**Crystals that contain copper: volume per atom and formation energy**

For 10 crystals that contain copper, the table gives volume per atom and formation energy. The values come from PET-OMat-S calculations run in UPET. Only the mean atomic mass is not calculated. It is fixed by the formula.

| crystal | volume per atom (Å³) | formation energy (eV/atom) | mean atomic mass (u) |
|---|---|---|---|
| CuAg2Sn (Pmm2) | 17.88 | 0.040 | 99 |
| Ni3Cu (P-6m2) | 11.02 | 0.035 | 60 |
| Co3Ni4Cu (P4mm) | 10.92 | 0.027 | 59 |
| ZrNbCu2 (Amm2) | 16.31 | 0.026 | 78 |
| In4NiCu (P4/mmm) | 20.78 | −0.079 | 97 |
| CdCu2SnTe4 (I-42m) | 31.06 | −0.227 | 109 |
| Al3Ni2Cu3 (C2/m) | 12.58 | −0.291 | 49 |
| Zr5CuSn3 (P6_3/mcm) | 21.27 | −0.557 | 97 |
| AlCuPt (I4mm) | 13.82 | −0.579 | 95 |
| Al4NiCuRhRu (Pm) | 13.13 | −0.677 | 54 |

CdCu2SnTe4 and Co3Ni4Cu mark the two ends of the range in volume per atom, with 31.06 Å³ and 10.92 Å³. On the whole, volume per atom follows mean atomic mass: where the mean atomic mass is higher, the volume per atom tends to be larger.

Compare Ni3Cu with Al4NiCuRhRu. Ni3Cu has the higher mean atomic mass, 60 u against 54 u, and still its volume per atom of 11.02 Å³ is smaller than the 13.13 Å³ of Al4NiCuRhRu. A mean volume per atom of 23.40 Å³ holds for the 3 crystals that contain tin, against 14.08 Å³ for the rest.